### Elastic constant C11, elastic constant C12 and formation energy: calculated values for crystals that contain oxygen

For 6 crystals that contain oxygen, the elastic constant C11, elastic constant C12 and formation energy were calculated with PBEsol in SIESTA. The results are listed in the table below.

| crystal | structure | C11 (GPa) | C12 (GPa) | formation energy (eV/atom) |
|---|---|---|---|---|
| RbKSn2O3 | R-3m | 79 | 23.15 | -1.486 |
| SiGePb6O2 | P4/mmm | 110 | 35.45 | -0.155 |
| BaSrZr2O6 | Fm-3m | 334 | 76.35 | -3.505 |
| LiTaO2 | P6_3/mmc | 483 | 119.11 | -2.574 |
| KNaNb2O6 | R3m | 253 | 119.47 | -2.741 |
| CdCoO2 | P4/mmm | 249 | 182.12 | -0.798 |

No crystal in the table exceeds the formation energy of SiGePb6O2, which is -0.155 eV/atom, and none falls below that of BaSrZr2O6, which is -3.505 eV/atom. There is a general tendency for the elastic constant C11 to be lower where the formation energy is higher. Compare SiGePb6O2 (formation energy -0.155 eV/atom, elastic constant C11 110 GPa) with RbKSn2O3 (formation energy -1.486 eV/atom, elastic constant C11 79 GPa). The formation energy is higher for SiGePb6O2, but the elastic constant C11 is higher, contrary to the tendency.